**Results: formation energy, volume per atom and band gap of crystals of space group R-3m**

Calculated values of formation energy, volume per atom and band gap are given for 11 crystals of space group R-3m. All calculations were carried out in VASP 6.6.1 at the r2SCAN+rVV10 level.

\begin{tabular}{lrrr}
\hline
crystal & formation energy (eV/atom) & volume per atom (Å³) & band gap (eV) \\
\hline
Ti3C2 & -0.903 & 12.02 & 0.0 \\
Ta2N & -0.901 & 13.31 & 0.0 \\
Hf3C2 & -0.977 & 14.76 & 0.0 \\
Zr3C2 & -0.909 & 15.63 & 0.0 \\
AlSiS & -0.710 & 21.36 & 1.1 \\
Cd2TeSe & -0.496 & 25.20 & 0.0 \\
AgBi2 & 0.193 & 26.60 & 0.0 \\
GeTe & -0.066 & 28.44 & 0.0 \\
Sn3Te4 & -0.218 & 33.03 & 0.0 \\
K4CdP2 & -0.448 & 35.38 & 1.1 \\
K4CdAs2 & -0.529 & 37.64 & 0.9 \\
\hline
\end{tabular}

In general, the formation energy is higher where the volume per atom is larger. This does not hold for K4CdAs2 compared with AgBi2. With a larger volume per atom, 37.64 Å³ versus 26.60 Å³, K4CdAs2 nonetheless has a lower formation energy, -0.529 eV/atom versus 0.193 eV/atom.